For 15 crystals of space group R3m that contain oxygen we calculated the formation energy and band gap with PBEsol in ABINIT 10.8.3. The values are set out in the following table. Whether each of these crystals can actually be prepared is not shown by such calculations, and some of them are purely hypothetical.

| crystal | formation energy (eV/atom) | band gap (eV) |
|---|---|---|
| InAgSO | −0.586 | 0.0 |
| GaCuSeO | −0.596 | 0.0 |
| ZnCuO2 | −0.920 | 0.0 |
| MgSeO | −1.143 | 0.0 |
| Mg2SeSO2 | −1.178 | 0.0 |
| Zn4SnO5 | −1.331 | 0.0 |
| GaInO3 | −1.465 | 0.4 |
| MgZnCd2O4 | −1.490 | 0.3 |
| MgZn4O5 | −1.704 | 1.0 |
| AlBiO3 | −1.713 | 0.7 |
| TiSnPb2O6 | −1.899 | 2.6 |
| NaNbO3 | −2.549 | 2.3 |
| KNbO3 | −2.607 | 2.1 |
| MgZnAl3GaO8 | −2.672 | 3.9 |
| BaTiO3 | −3.220 | 2.3 |

For the 3 entries that contain selenium, the mean band gap is 0.0 eV. The remaining entries have a mean of 1.3 eV. The data suggest that the band gap is generally smaller for crystals with a higher formation energy. TiSnPb2O6 and KNbO3 are an exception: the formation energy of TiSnPb2O6 is higher (−1.899 eV/atom against −2.607 eV/atom), but its band gap of 2.6 eV is larger than that of KNbO3 (2.1 eV).